**Density of states near the Fermi level, surface energy and mean nearest-neighbour distance of films that contain phosphorus**

Here we give calculated density of states near the Fermi level, surface energy and mean nearest-neighbour distance for 6 films that contain phosphorus. All values come from LDA runs in CP2K 2026.2.

```
crystal,crystal structure,film,DOS within 0.2 eV of the Fermi level (states/eV per atom),surface energy (J/m²),mean nearest-neighbour distance (Å)
GaAlP2(001),Pmmn,14.4 Å,0.374,0.8,2.4619
Ni2AsP(11-20),P-6m2,8.7 Å,0.559,1.4,2.2391
LaNi2P2(100),I4/mmm,4.0 Å,0.606,1.6,2.3083
CaCo2P2(100),I4/mmm,3.8 Å,0.892,1.8,2.2503
MnP(001),Pnma,5.8 Å,0.789,2.6,2.2330
MoP(11-20),WC type,9.6 Å,0.900,3.0,2.3956
```

Of all entries, MoP(11-20) has the highest density of states near the Fermi level, at 0.900 states/eV per atom, and GaAlP2(001) the lowest, at 0.374 states/eV per atom. As the density of states near the Fermi level rises, the surface energy mostly rises too, though not in every case. Compare CaCo2P2(100) and MnP(001): CaCo2P2(100) has the higher density of states near the Fermi level, 0.892 states/eV per atom against 0.789 states/eV per atom, yet its surface energy of 1.8 J/m² is lower than the 2.6 J/m² found for MnP(001). CaCo2P2(100) and MoP(11-20) have nearly the same density of states near the Fermi level (0.892 states/eV per atom and 0.900 states/eV per atom) but clearly different surface energies (1.8 J/m² and 3.0 J/m²).